Calculated effective hole mass and minimum direct gap of crystals of four elements

Table entries give the effective hole mass and minimum direct gap for 10 crystals of four elements. These values come from PBE calculations carried out in SIESTA. The structures were not relaxed at the level used here. They were relaxed beforehand with r2SCAN. Whether each of these crystals can actually be made is not shown by such calculations. Some are known only on paper.

| crystal | hole mass (mₑ) | minimum direct gap (eV) |
|---|---|---|
| CsScHf2O6 (Amm2) | 1.855 | 3.663 |
| CaHf2PbO6 (I-42m) | 1.354 | 3.415 |
| ScTaGe2O6 (Amm2) | 0.842 | 3.072 |
| ZrHfGe2O6 (P4mm) | 0.743 | 1.851 |
| NaLaZr2O6 (Amm2) | 1.465 | 3.628 |
| KScHf2O6 (P4/mmm) | 1.230 | 2.133 |
| Al5InSb5As (Cm) | 0.154 | 0.685 |
| Zr2BiAs3S12 (Pm) | 2.161 | 0.794 |
| NaCa4AsO3 (P-6m2) | 2.362 | 1.097 |
| Cs2MgPbBr6 (P4/mmm) | 0.205 | 2.084 |

The effective hole mass and the minimum direct gap appear to vary independently of each other within this set. The minimum direct gap ranges from 0.685 eV for Al5InSb5As to 3.663 eV for CsScHf2O6. The mean minimum direct gap is 0.859 eV for the 3 crystals that contain arsenic. It is 2.835 eV for all other crystals in the table.